Debye temperature and minimum optical phonon frequency of crystals of two elements

All values in the table are calculated. They cover the Debye temperature and minimum optical phonon frequency of 9 crystals of two elements and come from PBEsol runs in the unnamed plane-wave code.

```
crystal	elastic Debye temperature (K)	min. optical phonon at Γ (cm⁻¹)
Ta8Pt (I4/mmm)	279.84	95
V5Sn (Cmmm)	439.78	126
In2Ir (P4/mmm)	246.48	89
V4W3 (I4/mmm)	269.29	55
NiCu (P4/mmm)	417.34	201
NbO2 (I4_1/a)	556.20	66
MoP2 (C2/m)	618.36	186
AlN (wurtzite)	914.50	235
MoB2 (I4_1/amd)	779.72	154
```

The Debye temperature generally follows the minimum optical phonon frequency: where one is higher, the other is usually higher. One exception is Ta8Pt, whose minimum optical phonon frequency of 95 cm⁻¹ is higher than the 66 cm⁻¹ of NbO2, whilst its Debye temperature, 279.84 K, is lower than 556.20 K. The highest minimum optical phonon frequency belongs to AlN (235 cm⁻¹), the lowest minimum optical phonon frequency to V4W3 (55 cm⁻¹).